Using VASP and SG4, the distance to the site's neighbours, change in volume per atom and maximum gap near the Fermi level were calculated for 8 point defects in crystals that contain silicon. The results are tabulated below.

\begin{tabular}{lrrrrr}
\hline
crystal & crystal structure & defect & mean distance to neighbours (Å) & change in volume (\%) & max. gap near the Fermi level (eV) \\
\hline
Ca2SiO4 & I4/mmm & Ga-doped, cell of 35 atoms & 1.93 & 3.10 & 4.36 \\
SiC & P3m1 & Ge-doped, cell of 70 atoms & 2.18 & 2.22 & 1.22 \\
SrSiO3 & cubic perovskite & Ge-doped, cell of 40 atoms & 1.89 & 1.56 & 2.29 \\
Sc2Si2O7 & C2/m & Lu-doped, cell of 33 atoms & 2.23 & 1.31 & 4.48 \\
ZrSiO4 & I4\_1/amd & Ge-doped, cell of 36 atoms & 1.73 & 1.28 & 4.69 \\
CdCu2SiS4 & Pmn2\_1 & Ge-doped, cell of 32 atoms & 2.24 & 0.83 & 0.95 \\
MgCu2SiSe4 & Pmn2\_1 & S-doped, cell of 32 atoms & 2.28 & -1.13 & 0.95 \\
ZnCuAgSiTe4 & I-4 & B-doped, cell of 32 atoms & 2.30 & -2.59 & 0.22 \\
\hline
\end{tabular}

Crystals with a larger distance to the site's neighbours tend to have a smaller change in volume per atom, although the trend is not without exceptions. The trend does not hold for Ge-doped SiC and Ge-doped ZrSiO4. Although the distance to the site's neighbours of Ge-doped SiC is larger (2.18 Å compared with 1.73 Å), its change in volume per atom of 2.22 % is larger than the 1.28 % of Ge-doped ZrSiO4.